Calculated minimum direct gap, mean nearest-neighbour distance and formation energy for crystals that contain zirconium

This table gathers calculated minimum direct gap, mean nearest-neighbour distance and formation energy for 11 crystals that contain zirconium. The calculations were done in SIESTA with PW91. Note for the mean atomic mass: it comes from the formula alone, not from the calculations.

```
crystal    structure  mean atomic mass (u)  minimum direct gap (eV)  mean nearest-neighbour distance (Å)  formation energy (eV/atom)
Ba2ZrSnO6      Fm-3m                  58.1                     3.47                               2.2772                      −2.961
Sr2ZrSnO6     P4/mmm                  48.1                     2.35                               2.2392                      −2.803
BaZr2PbO6       Pmm2                  62.3                     3.47                               2.2049                      −3.101
BaZr2SnO6       Pmm2                  53.4                     3.13                               2.1803                      −3.073
ZrTiO4          R-3m                  33.8                     1.81                               2.1123                      −3.273
ZrHfO4          Cmmm                  55.6                     3.48                               2.1022                      −3.547
ZrHfO4            Pc                  55.6                     4.08                               2.0742                      −3.574
BaZrAl2O6     P4/mmm                  37.9                     2.09                               2.0186                      −3.109
ZrGeO4          Cmmm                  38.0                     1.03                               1.9787                      −2.436
ZrTiO4        I4_1/a                  33.8                     3.21                               1.9098                      −3.447
ZrSiO4         F-43m                  30.6                     5.22                               1.6962                      −2.950
```

Crystals with a larger mean nearest-neighbour distance mostly have a higher mean atomic mass as well. Sr2ZrSnO6 and ZrHfO4 (Cmmm) go against this. Although Sr2ZrSnO6 has the larger mean nearest-neighbour distance of the two, 2.2392 Å against 2.1022 Å, its mean atomic mass is lower, 48.1 u against 55.6 u. We find a further case in ZrTiO4 (R-3m) and ZrGeO4. With 2.1123 Å, the mean nearest-neighbour distance of ZrTiO4 (R-3m) is larger than the 1.9787 Å of ZrGeO4, yet the mean atomic mass of ZrTiO4 (R-3m), 33.8 u, is lower than that of ZrGeO4, 38.0 u. Compare ZrTiO4 (R-3m) and ZrHfO4 (Cmmm). Their mean nearest-neighbour distances are close, at 2.1123 Å and 2.1022 Å, while the mean atomic mass is 33.8 u for ZrTiO4 (R-3m) and 55.6 u for ZrHfO4 (Cmmm). Of the crystals in the table, Ba2ZrSnO6 has the largest mean nearest-neighbour distance, at 2.2772 Å, and ZrSiO4 has the smallest mean nearest-neighbour distance, at 1.6962 Å.